**Computed volume per atom and band gap across crystals that contain oxygen**

Below are the volume per atom and band gap for 14 crystals that contain oxygen, calculated with PBEsol as implemented in VASP. The mean atomic mass given in the table is derived from the formula alone.

| crystal | structure | mean atomic mass (u) | volume per atom (Å³) | band gap (eV) |
|---|---|---|---|---|
| LaYMgO4 | I4mm | 45.2 | 12.57 | 2.7 |
| YTaS2O2 | R-3m | 61.0 | 14.95 | 0.0 |
| V2TeO2 | I4_1md | 52.3 | 15.23 | 0.0 |
| CaHfO3 | P4mm | 53.3 | 13.59 | 3.6 |
| BaCaTi2O6 | P4/mmm | 36.9 | 12.00 | 1.8 |
| Ca12Si3SnO4 | Im-3m | 37.4 | 20.66 | 0.0 |
| Sc2AlBiO6 | Cm | 42.2 | 11.62 | 1.8 |
| GaInBi2O6 | R3 | 69.8 | 13.73 | 1.6 |
| BaSrZrPdO6 | F-43m | 51.9 | 13.16 | 1.3 |
| IrWO5 | Amm2 | 65.2 | 13.05 | 0.0 |
| BaTiO3 | P3m1 | 46.6 | 13.49 | 2.1 |
| Zn2AlGa2InO8 | Pm | 38.6 | 10.97 | 1.5 |
| SrHf2PbO6 | Pmm2 | 74.8 | 13.90 | 3.4 |
| HfSnPb2O6 | I4/m | 80.8 | 13.54 | 2.3 |

CaHfO3 and GaInBi2O6 have nearly the same volume per atom (13.59 Å³ and 13.73 Å³), yet their band gap differs clearly, at 3.6 eV and 1.6 eV. In this table the volume per atom and the band gap show no clear relation to each other. Splitting the table, the 3 crystals that contain hafnium come to a mean band gap of 3.1 eV, and the others to 1.2 eV.